# Transverse speed of sound and maximum zone-centre phonon frequency without LO shift of crystals that contain mercury: calculated values

Listed below are 10 crystals that contain mercury with their transverse speed of sound and maximum zone-centre phonon frequency without LO shift, calculated in UPET at the PET-OMat-S level.

| crystal | structure | transverse speed of sound (km/s) | max. phonon at Γ, no LO shift (cm⁻¹) |
|---|---|---|---|
| Mn2HgTe3 | I-4m2 | 1.5 | 177 |
| HgPdPb4 | I422 | 1.0 | 129 |
| HgSe | zinc blende | 1.4 | 114 |
| Zn2HgSe3 | P1 | 1.7 | 238 |
| MgBe3HgS5 | R3m | 3.1 | 630 |
| Cd4HgTe5 | I-4 | 1.5 | 140 |
| Mg4Hg2Te4SeS | C2 | 1.7 | 301 |
| Li4NiHg2Sn | R3m | 1.6 | 361 |
| MgHg4Te2Se3 | R3m | 1.4 | 239 |
| Mg3HgTe2Se2 | Pmmm | 1.8 | 241 |

The maximum zone-centre phonon frequency without LO shift ranges from 114 cm⁻¹ for HgSe to 630 cm⁻¹ for MgBe3HgS5. Ordering the crystals by maximum zone-centre phonon frequency without LO shift shows that the transverse speed of sound is generally higher where the maximum zone-centre phonon frequency without LO shift is higher. Li4NiHg2Sn and Mg3HgTe2Se2 depart from this tendency. The maximum zone-centre phonon frequency without LO shift of Li4NiHg2Sn is higher (361 cm⁻¹ against 241 cm⁻¹), but its transverse speed of sound is lower (1.6 km/s against 1.8 km/s).